**Table of crystals that contain barium with their effective electron mass and band gap**

Here we compare 9 crystals that contain barium by their effective electron mass and band gap. All values come from calculations with LDA in FLEUR. A relaxation with PBEsol precedes these calculations and supplies the structures.

\begin{tabular}{lrrr}
\hline
crystal & structure & electron mass (mₑ) & band gap (eV) \\
\hline
BaSnTe2 & R-3m & 0.194 & 1.21 \\
BaCdAsF & P4/nmm & 0.241 & 0.83 \\
K3BaSe2I & P4/mmm & 0.310 & 0.83 \\
BaMg2Sb2 & P-3m1 & 0.316 & 0.83 \\
Ba2TiPbO6 & Fm-3m & 0.368 & 1.57 \\
BaMg2P2 & P-3m1 & 0.383 & 1.08 \\
BaS & rock salt & 0.422 & 1.97 \\
BaIF & P4/nmm & 0.469 & 3.70 \\
Ba2IBrF2 & P4mm & 0.492 & 4.09 \\
\hline
\end{tabular}

The 3 crystals that contain fluorine have a mean band gap of 2.87 eV, the others a mean of 1.25 eV. In most cases, a crystal with a larger band gap also shows a larger effective electron mass. The tendency does not hold for BaSnTe2 and BaMg2Sb2. Although BaSnTe2 has a larger band gap (1.21 eV against 0.83 eV), its effective electron mass is smaller than that of BaMg2Sb2 (0.194 mₑ against 0.316 mₑ).